Calculations with WC in FLEUR supplied the minimum direct gaps for the 14 crystals of space group R-3 listed here. Before these calculations, the structures were relaxed with a different method, PBEsol. Mean atomic masses follow from the chemical formulas and are therefore not computed quantities.

```
crystal    mean atomic mass (u)  minimum direct gap (eV)
Li8TiO6                    13.3                      3.6
Li8SnO6                    18.0                      4.1
Al2O3                      20.4                      5.9
Li8PbO6                    23.9                      2.7
CaTiO3                     27.2                      3.7
LiNbO3                     29.6                      4.0
TiZnO3                     32.2                      3.1
Li2NbSbO6                  32.5                      3.3
Li2TaNbO6                  38.4                      3.0
NaSbO3                     38.5                      3.0
CdTiO3                     41.7                      3.1
KSbO3                      41.8                      3.1
ZnSnO3                     46.4                      1.5
In2O3                      55.5                      1.2
```

The spread in minimum direct gap is bounded by In2O3, at 1.2 eV, and Al2O3, at 5.9 eV. Where the minimum direct gap is larger, the mean atomic mass is generally lower. The tendency does not hold everywhere. For Li2NbSbO6, the minimum direct gap is 3.3 eV, above the 2.7 eV of Li8PbO6, but the mean atomic mass of Li2NbSbO6, 32.5 u, is higher than that of Li8PbO6, 23.9 u.